Values of minimum direct gaps in a set of crystals of space group R-3m

For 18 crystals of space group R-3m, the minimum direct gaps were calculated with WC using GPAW, and the results are collected below. Lattice parameters and atomic positions were fixed at the values from an r2SCAN relaxation. The mean atomic mass is taken from the formulas. It is not an output of the calculations.

| crystal | mean atomic mass (u) | minimum direct gap (eV) |
|---|---|---|
| ZrHfO4 | 55.6 | 3.6 |
| Rb2CdSeSO6 | 44.6 | 3.4 |
| BiOF | 81.3 | 3.1 |
| SnSiO4 | 35.1 | 2.8 |
| YTlS2 | 89.4 | 2.3 |
| HfTiO4 | 48.4 | 1.8 |
| SnCO4 | 32.5 | 1.7 |
| GaCuO2 | 41.3 | 1.7 |
| Rb3Ag3As2 | 91.2 | 1.3 |
| NaRhO2 | 39.5 | 1.3 |
| LaCuTe2 | 114.4 | 1.2 |
| TaAgN2 | 79.2 | 1.1 |
| K3Ag3As2 | 73.8 | 1.1 |
| MgS2 | 29.5 | 1.0 |
| MgPbSe2 | 97.4 | 0.9 |
| TaCuN2 | 68.1 | 0.8 |
| GaInN2 | 53.1 | 0.6 |
| Na3Ag3As2 | 67.8 | 0.4 |

ZrHfO4 has the largest minimum direct gap (3.6 eV) and Na3Ag3As2 the smallest minimum direct gap (0.4 eV). The table shows no clear relation between mean atomic mass and minimum direct gap. Grouping the crystals by whether they contain oxygen gives a mean minimum direct gap of 2.4 eV for the 8 that do and 1.1 eV for the others.